How crystals of space group F-43m compare in maximum zone-centre phonon frequency without LO shift, mean nearest-neighbour distance and minimum optical phonon frequency

The maximum zone-centre phonon frequency without LO shift, mean nearest-neighbour distance and minimum optical phonon frequency shown for these 13 crystals of space group F-43m are calculated values, obtained with MACE-MPA-0 in MACE. Unlike the other columns, the mean atomic mass comes straight from the formula rather than from the calculations.

| crystal | max. phonon at Γ, no LO shift (cm⁻¹) | mean atomic mass (u) | mean nearest-neighbour distance (Å) | min. optical phonon at Γ (cm⁻¹) |
|---|---|---|---|---|
| CuSO4 | 1014 | 26.6 | 1.5528 | -123.0 |
| BaCaLaAsO6 | 731 | 48.7 | 2.1349 | -157.6 |
| KLaHfRuO6 | 777 | 55.4 | 2.1691 | -176.4 |
| KCaHfNbO6 | 860 | 44.7 | 2.1898 | -179.8 |
| BaFePbBiO6 | 618 | 70.5 | 2.2226 | -153.5 |
| KLaZrHfO6 | 831 | 54.4 | 2.2370 | -235.8 |
| K2MgZrO4 | 837 | 32.2 | 2.3889 | -161.1 |
| TiAlPt4 | 278 | 142.5 | 2.7624 | -84.9 |
| Ni2AuBi | 118 | 130.8 | 2.8147 | 61.8 |
| MnInAgPd | 154 | 96.0 | 2.8240 | 100.2 |
| Ag2PtSn | 134 | 132.4 | 2.8743 | 79.4 |
| CaLiZn2 | 294 | 44.4 | 2.9063 | 99.5 |
| InCd2Pd | 123 | 111.5 | 2.9559 | 53.9 |

A higher maximum zone-centre phonon frequency without LO shift generally goes with a lower minimum optical phonon frequency here, although individual crystals may not follow it. One pair that goes against it is CuSO4 and KLaHfRuO6. Although CuSO4 has the higher maximum zone-centre phonon frequency without LO shift, 1014 cm⁻¹ compared with 777 cm⁻¹, its minimum optical phonon frequency of -123.0 cm⁻¹ is higher than the -176.4 cm⁻¹ of KLaHfRuO6.

Of all the crystals listed, MnInAgPd has the highest minimum optical phonon frequency (100.2 cm⁻¹) and KLaZrHfO6 the lowest minimum optical phonon frequency (-235.8 cm⁻¹). Among the 7 crystals that contain oxygen, the mean minimum optical phonon frequency is -169.6 cm⁻¹, compared with 51.6 cm⁻¹ among the others. Where the table lists a frequency below zero, the frequency is in fact imaginary. The structure in this form is therefore not stable.